# Table of elastic constant C11, Debye temperature and elastic constant C33 for crystals of space group P-3m1

Calculations with MACE-MPA-0 in MACE give the elastic constant C11, Debye temperature and elastic constant C33 of the 8 crystals of space group P-3m1 shown in the table.

| crystal | C11 (GPa) | elastic Debye temperature (K) | C33 (GPa) |
|---|---|---|---|
| BaNa2S2 | 67.68 | 300.7 | 56 |
| Y2PTe2O | 104.15 | 277.1 | 124 |
| In3Ir2 | 172.59 | 242.8 | 217 |
| AlGa2InO6 | 268.42 | 529.6 | 273 |
| YIn2N3 | 273.45 | 457.2 | 287 |
| Nb6CN2 | 399.45 | 434.0 | 363 |
| TaNb2CN2 | 447.60 | 440.0 | 441 |
| TiNbC2 | 401.61 | 648.7 | 491 |

- In general, the higher the elastic constant C33, the higher the elastic constant C11, although the trend is not strict.
- Compare TiNbC2 and TaNb2CN2: the elastic constant C33 is 491 GPa for TiNbC2 and 441 GPa for TaNb2CN2, so TiNbC2 has the higher elastic constant C33. Its elastic constant C11, however, is lower: 401.61 GPa against 447.60 GPa.
- Reading down the elastic constant C33 column, the highest value is that of TiNbC2, 491 GPa, and the lowest value is that of BaNa2S2, 56 GPa.